## Sheets that contain niobium and their calculated density of states near the Fermi level and work function

Calculated density of states near the Fermi level and work function for 8 sheets that contain niobium are given in the table. The calculations used r2SCAN as implemented in the unnamed plane-wave code. Before these calculations, the structures were relaxed with a different method, PBE+D3(BJ).

| crystal | form | DOS within 0.2 eV of the Fermi level (states/eV per atom) | work function (eV) |
|---|---|---|---|
| NbWMo2S8 | single layer | 0.286 | 5.976 |
| NbWS4 | 4 layers | 0.436 | 6.127 |
| NbMoS4 | 2 layers | 0.453 | 6.227 |
| NbMoSe4 | 4 layers | 0.540 | 5.690 |
| NbS2 | 3 layers | 0.554 | 5.484 |
| NbWTe4 | single layer | 0.569 | 5.022 |
| NbCoTe2 | 2 layers | 0.693 | 4.541 |
| NbO2 | 3 layers | 0.749 | 7.221 |

The density of states near the Fermi level and the work function vary largely independently of each other in these data. Averaged over the 4 crystals that contain sulfur, the density of states near the Fermi level is 0.432 states/eV per atom. For the rest of the table the mean is 0.638 states/eV per atom.